## Crystals that contain erbium: net spin moment per atom and degree of spin polarisation near the Fermi level

Calculations with PBEsol, run in FLEUR, provide the net spin moment per atom and degree of spin polarisation near the Fermi level of the 9 crystals that contain erbium listed below. The column for mean atomic mass follows from the formula of each crystal and does not depend on the calculations.

| crystal | structure | mean atomic mass (u) | net moment per atom (μB) | degree of spin polarisation (%) |
|---|---|---|---|---|
| ErYCdAg | F-43m | 119 | 0.60 | 85.7 |
| ErYCdHg | F-43m | 142 | 0.61 | 86.5 |
| ErZn | CsCl type | 116 | 1.20 | 92.9 |
| ErYGaCd | F-43m | 110 | 0.61 | 84.9 |
| ErAuSn | half-Heusler | 161 | 0.88 | 94.1 |
| ErSi2 | P6/mmm | 74 | 0.72 | 93.4 |
| ErP | rock salt | 99 | 1.39 | 95.9 |
| ErAl2 | cubic Laves | 74 | 0.81 | 90.8 |
| ErAl3 | Cu3Au type | 62 | 0.59 | 92.3 |

At the upper end of the range of net spin moments per atom stands ErP with 1.39 μB, and at the lower end ErAl3 with 0.59 μB. A higher degree of spin polarisation near the Fermi level is usually accompanied by a larger net spin moment per atom in this table.

Not every crystal fits. ErAl3 has a higher degree of spin polarisation near the Fermi level than ErYGaCd (92.3 % against 84.9 %), but a smaller net spin moment per atom (0.59 μB against 0.61 μB). For the 3 crystals that contain cadmium, the net spin moment per atom averages 0.61 μB. The other crystals have a mean value of 0.93 μB.

Calculations of this kind do not show whether all of these crystals can be made, and some of them exist only on paper.